I calculated the mean nearest-neighbour distance and formation energy of 12 crystals of two elements with PBE+D2, using Quantum ESPRESSO 7.5, and collected the results in the table below.

```
crystal    structure  mean nearest-neighbour distance (Å)  formation energy (eV/atom)
NaCl        P6_3/mmc                                 2.77                      -1.934
CuI        rock salt                                 2.82                      -0.140
CuI         wurtzite                                 2.57                      -0.306
Cr2Te3           R-3                                 2.72                      -0.194
MnCl2      CdI2 type                                 2.53                      -1.147
CuI      zinc blende                                 2.58                      -0.307
Nb2Se5          C2/m                                 2.42                      -0.287
NbMo            P2/m                                 2.72                      -0.066
CoAg         WC type                                 2.68                       0.487
MoN        rock salt                                 2.16                      -0.173
NaCl       rock salt                                 2.83                      -2.023
MoN           P6_3mc                                 2.13                      -0.562
```

Across this table, the mean nearest-neighbour distance shows no clear dependence on the formation energy. I find the largest mean nearest-neighbour distance for NaCl (rock salt) (2.83 Å) and the smallest mean nearest-neighbour distance for MoN (P6_3mc) (2.13 Å).